### Crystals that contain scandium compared by minimum optical phonon frequency, maximum zone-centre phonon frequency without LO shift and band gap

VASP 6.6.1 calculations with PBEsol give the minimum optical phonon frequency, maximum zone-centre phonon frequency without LO shift and band gap of the 16 crystals that contain scandium listed here.

```
crystal    structure  min. optical phonon at Γ (cm⁻¹)  max. phonon at Γ, no LO shift (cm⁻¹)  band gap (eV)
ScAlSb2       P4/mmm                            -76.5                                238.94            0.0
Sc3AlN4         C2/m                            199.4                                665.40            0.2
ScCu2IN2       P-6m2                             38.5                                430.56            0.0
Sc2Te3          C2/c                             67.1                                225.60            0.0
ScInN2         P-4m2                            160.3                                588.06            1.2
ScTiN2          R-3m                            227.7                                631.60            0.0
ScPdSi         P-62m                             90.6                                357.59            0.0
YScGaN3         I4mm                           -170.8                                599.26            0.6
Sc2AlGaN4       Pmmm                             59.6                                698.76            0.5
MgScAu2      Heusler                             65.8                                251.58            0.0
Sc2AlN3         Immm                            125.1                                624.08            0.4
ScAlO3          C2/m                            109.3                                772.10            4.2
ScTaO4            Pc                            130.8                                791.89            2.9
LaSc2S4Cl     P4/mmm                             41.7                                338.38            0.7
ScGaN2        Pmc2_1                            109.9                                660.30            2.5
ScInCu2      Heusler                            123.5                                236.79            0.0
```

Maximum zone-centre phonon frequency without LO shift and band gap tend to increase together across the table. The trend does not hold for ScTiN2 and LaSc2S4Cl: with a higher maximum zone-centre phonon frequency without LO shift (631.60 cm⁻¹ against 338.38 cm⁻¹), ScTiN2 has a smaller band gap (0.0 eV against 0.7 eV). A further exception is Sc3AlN4: its maximum zone-centre phonon frequency without LO shift is higher than that of ScInN2 (665.40 cm⁻¹ vs. 588.06 cm⁻¹), yet its band gap is smaller (0.2 eV vs. 1.2 eV). Sc3AlN4 and ScGaN2 match closely in maximum zone-centre phonon frequency without LO shift, at 665.40 cm⁻¹ and 660.30 cm⁻¹, yet their band gaps are 0.2 eV and 2.5 eV. Phonon frequencies listed as negative are imaginary, so the structure in this form is not dynamically stable. Some of these crystals exist only on paper, and calculations of this kind do not show whether all can be made.